Crystals that contain niobium, calculated formation energy, mean nearest-neighbour distance and density

The table lists formation energy, mean nearest-neighbour distance and density for 10 crystals that contain niobium, calculated with SevenNet-0+D3(BJ) in SevenNet.

| crystal | formation energy (eV/atom) | mean nearest-neighbour distance (Å) | density (g/cm³) |
|---|---|---|---|
| TaNbP2 (Imm2) | -1.0013 | 2.50 | 9.0 |
| TaNbN2 (Pc) | -1.1092 | 2.22 | 11.6 |
| NbPb2BiO6 (Amm2) | -1.6780 | 2.07 | 7.9 |
| NbAlPb2O6 (Pmm2) | -2.1770 | 2.03 | 8.3 |
| NbAlPb2O6 (I4mm) | -2.1902 | 2.09 | 8.5 |
| Nb2O5 (I4/mmm) | -2.3766 | 1.93 | 3.2 |
| Sr2NbBiO6 (Amm2) | -2.3894 | 2.05 | 4.1 |
| LiNbO3 (R-3c) | -2.5152 | 1.97 | 4.5 |
| Ca2ScNbO6 (P4/mmm) | -3.0475 | 2.12 | 4.0 |
| Y2TaNbO8 (P2) | -3.2629 | 1.99 | 6.5 |

The highest density belongs to TaNbN2, at 11.6 g/cm³. The lowest density belongs to Nb2O5, at 3.2 g/cm³. Where the formation energy is higher, the density is mostly higher as well. Nb2O5 is an exception: its formation energy is higher than that of Y2TaNbO8 (-2.3766 eV/atom against -3.2629 eV/atom), yet its density is lower (3.2 g/cm³ against 6.5 g/cm³). The 3 crystals that contain tantalum have a mean density of 9.0 g/cm³, the others one of 5.8 g/cm³.

The calculations leave open whether every crystal here can be made. Some exist only on paper.